For 11 single layers, the effective electron mass and minimum direct gap given here were calculated with r2SCAN+rVV10, using VASP. The structural parameters on which these values rest were obtained in an earlier relaxation with PBEsol.

| crystal | electron mass (mₑ) | minimum direct gap (eV) |
|---|---|---|
| GaInSe2 | 0.174 | 2.211 |
| W3TeS5 | 0.588 | 1.951 |
| ZrSnS4 | 0.767 | 1.833 |
| Mo3TeS5 | 0.700 | 1.808 |
| GaS | 0.565 | 3.290 |
| BiSbSe3 | 0.131 | 1.275 |
| ZrPtS4 | 0.727 | 1.468 |
| GaInTe2 | 0.294 | 1.843 |
| ZrSn2S6 | 0.666 | 1.787 |
| BiSbS3 | 0.175 | 1.484 |
| GaInS2 | 0.235 | 2.672 |

No consistent relation between the minimum direct gap and the effective electron mass can be seen in these data. The minimum direct gap hardly distinguishes Mo3TeS5 (1.808 eV) from GaInTe2 (1.843 eV), whereas the effective electron mass does, being 0.700 mₑ for the former and 0.294 mₑ for the latter.